For 8 point defects in crystals that contain indium, the change in volume per atom and distance to the site's neighbours were calculated with AM05. The calculations were performed with SIESTA, and the results are collected in the table.

| crystal | crystal structure | defect | change in volume (%) | mean distance to neighbours (Å) |
|---|---|---|---|---|
| In5Sb4As | R3m | 25% Te | 4.0 | 2.9501 |
| AlIn2Sb3 | I-4m2 | Te-doped, cell of 30 atoms | 1.7 | 2.9349 |
| CaIn2 | P6_3/mmc | 6.25% Ga, −2.4% biaxial strain in the (0001) plane | −0.7 | 2.9305 |
| GaInSb2 | Cm | 16.7% Te | 3.3 | 2.8576 |
| InHg | R-3m | 12.5% Si, +2.4% biaxial strain in the (0001) plane | −1.8 | 2.7812 |
| ScAl2InAs4 | P3m1 | 25% Hg | 1.9 | 2.6086 |
| InN | zinc blende | 25% S | 15.4 | 2.5727 |
| CuInS2 | I-42d | 25% Pt | 1.3 | 2.3541 |

The distance to the site's neighbours ranges from 2.3541 Å for CuInS2 with 25% Pt to 2.9501 Å for In5Sb4As with 25% Te. When the crystals are compared by change in volume per atom, no consistent trend in the distance to the site's neighbours is observed. The mean distance to the site's neighbours amounts to 2.9142 Å for the 3 crystals that contain antimony and to 2.6494 Å for all other crystals in the table.